# Table of volume per atom, density and formation energy for a set of crystals that contain mercury

The table below lists the volume per atom, density and formation energy of 13 crystals that contain mercury, as calculated with PBE+D3(BJ) in VASP. The column for mean atomic mass requires no calculation, since it is determined by the formula.

```
crystal             structure  volume per atom (Å³)  mean atomic mass (u)  density (g/cm³)  formation energy (eV/atom)
MgHgTe10                 C2/m                 31.53                 125.1            6.587                     -0.0219
AuHg3O2                  Pmma                 18.83                 138.5           12.210                     -0.0737
HgPbTeSe               P6_3mc                 35.22                 153.6            7.242                     -0.0832
HgSnSe2                 P-6m2                 32.81                 119.3            6.038                     -0.0921
CuHgO2                   P3m1                 14.11                  74.0            8.713                     -0.2211
ZnHgPI                   P3m1                 27.28                 106.0            6.449                     -0.2289
CdHgAsCl                 P3m1                 30.03                 105.8            5.852                     -0.2541
CdHgSbF                 P-6m2                 26.83                 113.4            7.020                     -0.5546
HgBiO2                   R-3m                 19.64                 110.4            9.332                     -0.6478
Sc2HgTe2Se2               R3m                 30.09                 100.5            5.547                     -0.8102
Hg2GeSnO5                P3m1                 14.83                  74.7            8.366                     -0.9096
CsHgBr3      cubic perovskite                 35.24                 114.6            5.402                     -1.2089
Al2HgSiO6               P-3m1                 11.08                  37.9            5.674                     -2.0281
```

The values of volume per atom are bounded by those of CsHgBr3 and Al2HgSiO6, at 35.24 Å³ and 11.08 Å³ respectively. In general, the higher the mean atomic mass, the larger the volume per atom, with some exceptions.

AuHg3O2 and Sc2HgTe2Se2 form an exception: the higher mean atomic mass belongs to AuHg3O2 (138.5 u, compared with 100.5 u), whereas its volume per atom (18.83 Å³) is smaller than that of Sc2HgTe2Se2 (30.09 Å³). The 5 crystals that contain oxygen have a mean volume per atom of 15.70 Å³, compared with 31.13 Å³ for the others.